This entry collects effective electron mass, energy above the bulk and mean nearest-neighbour distance of 9 sheets that contain gallium. We calculated everything with rev-vdW-DF2, using VASP 6.6.1.

```
crystal            form  electron mass (mₑ)  energy above the bulk (J/m²)  mean nearest-neighbour distance (Å)
GaInS3     single layer                0.31                         0.271                               2.3485
GaInS2         3 layers                0.21                         0.278                               2.4501
Ga4TeSeS2  single layer                0.19                         0.257                               2.4458
Ga2TeS     single layer                0.19                         0.274                               2.4847
Ga4Se3S    single layer                0.18                         0.252                               2.4289
GaIn3Se4   single layer                0.17                         0.259                               2.5948
Ga2SeS         2 layers                0.17                         0.251                               2.3884
GaInSe2        2 layers                0.14                         0.254                               2.5812
Ga3InSe4       2 layers                0.14                         0.250                               2.4996
```

- Roughly speaking, effective electron mass follows energy above the bulk: a higher energy above the bulk mostly goes with a larger effective electron mass.
- GaInSe2 and Ga2SeS don't fit this. The energy above the bulk of GaInSe2 is higher (0.254 J/m² vs. 0.251 J/m²), but its effective electron mass of 0.14 mₑ is smaller than the 0.17 mₑ of Ga2SeS.
- Mean effective electron mass: 0.17 mₑ for the 6 crystals that contain selenium, 0.24 mₑ for all others.